**The volume per atom, formation energy and density of crystals that contain tin**

Calculations with SevenNet-0 in SevenNet 0.13.0 yield the volume per atom, formation energy and density for 10 crystals that contain tin. These values make up the table. The column of mean atomic masses is taken from the formulas rather than computed.

```
crystal,structure,volume per atom (Å³),mean atomic mass (u),formation energy (eV/atom),density (g/cm³)
MgSi2SnO6,C2/c,13.83,29.52,-2.4665,3.54
Si2GeSn3O12,P1,16.13,37.61,-1.8907,3.87
SiSn3O8,P3,22.36,42.68,-1.6882,3.17
Ba2ZrSnO6,Fm-3m,15.01,58.06,-2.7787,6.42
Ti2SnPbS6,P4/mmm,21.13,61.40,-0.7972,4.82
Hf3SnO8,Pmm2,11.51,65.18,-3.0317,9.40
SiSn,Imm2,27.28,73.40,0.1608,4.47
Cu2ZnSnSe4,I-4,23.92,78.38,-0.4065,5.44
ZrHf2SnPb4O12,Amm2,14.59,79.39,-2.2815,9.03
GeSn4Te4S,R3m,30.81,108.99,-0.2752,5.87
```

- Of all crystals in the table, SiSn has the highest formation energy, at 0.1608 eV/atom. The lowest formation energy belongs to Hf3SnO8, at -3.0317 eV/atom.
- Where the volume per atom is larger, the formation energy is usually higher too.
- Compare SiSn3O8 with Ti2SnPbS6. The volume per atom is 22.36 Å³ for SiSn3O8 and 21.13 Å³ for Ti2SnPbS6. The formation energy, however, is -1.6882 eV/atom for SiSn3O8 and -0.7972 eV/atom for Ti2SnPbS6, so it is lower for SiSn3O8.
- Of the crystals in the table, 6 contain oxygen. Their formation energy averages -2.3562 eV/atom, against -0.3295 eV/atom for the others.